# Status of the maximum zone-centre phonon frequency without LO shift and mean nearest-neighbour distance calculations for crystals that contain titanium

This report covers 8 crystals that contain titanium. For each of them I calculated the maximum zone-centre phonon frequency without LO shift and mean nearest-neighbour distance with PBE in ABINIT, and the table gives the values.

| crystal | max. phonon at Γ, no LO shift (cm⁻¹) | mean nearest-neighbour distance (Å) |
|---|---|---|
| TiMo (CsCl type) | 238 | 2.74 |
| SrTiO3 (cubic perovskite) | 511 | 2.13 |
| TiGeO3 (cubic perovskite) | 545 | 2.10 |
| TiO2 (P4_2/nmc) | 623 | 1.89 |
| BaTiO3 (cubic perovskite) | 456 | 2.18 |
| TiH2 (fluorite) | 1286 | 1.91 |
| PbTiO3 (cubic perovskite) | 457 | 2.15 |
| Mg2HfTiO6 (Fm-3m) | 913 | 2.11 |

- On the whole, a lower maximum zone-centre phonon frequency without LO shift is mostly found in the crystals whose mean nearest-neighbour distance is larger.
- I note an exception in TiH2 compared with TiO2: its mean nearest-neighbour distance is larger (1.91 Å versus 1.89 Å), while its maximum zone-centre phonon frequency without LO shift is higher (1286 cm⁻¹ versus 623 cm⁻¹).
- TiO2 and TiH2 have nearly the same mean nearest-neighbour distance (1.89 Å and 1.91 Å), yet their maximum zone-centre phonon frequency without LO shift differs clearly, at 623 cm⁻¹ against 1286 cm⁻¹.